This table records the maximum gap near the Fermi level and maximum atomic spin moment calculated for 11 point defects in crystals that contain indium. VASP 6.6.1 was used with HSE06 throughout. All crystals were taken in structures that had already been relaxed with PBE.

```
crystal     crystal structure                                               defect  max. gap near the Fermi level (eV)  max. spin moment of an atom (μB)
AlInCu2O4               P-3m1                  Cu-on-In antisite, cell of 32 atoms                               1.156                             0.890
TaInO4                   P2/c                         Ta vacancy, cell of 23 atoms                               1.823                             0.784
GaIn3N4                  P3m1           In vacancy (site 2 of 3), cell of 31 atoms                               0.624                             0.579
Al3GaIn2N6               P3m1           In vacancy (site 2 of 2), cell of 35 atoms                               0.544                             0.536
Al2GaInN4                  Cm                                               25% Mg                               2.085                             0.325
In3AsP2                  Imm2  In vacancy (next to 2 As and 2 P), cell of 29 atoms                               0.290                             0.245
Sc3Al2InN6               P3m1                           Hg-doped, cell of 36 atoms                               2.343                             0.165
Al2Ga3InP6               P3m1            P vacancy (site 3 of 6), cell of 35 atoms                               0.483                             0.125
Ga2InN3                 P-3m1                           Cd-doped, cell of 24 atoms                               0.845                             0.097
ScAlGaInS6                 R3                           Zn-doped, cell of 40 atoms                               1.912                             0.061
AlGaInAs3                P3m1                  As-on-Ga antisite, cell of 24 atoms                               0.220                             0.000
```

No clear relation between the maximum atomic spin moment and the maximum gap near the Fermi level was seen in this table. The maximum gap near the Fermi level ranged from 0.220 eV for the As-on-Ga antisite in AlGaInAs3 to 2.343 eV for Hg-doped Sc3Al2InN6.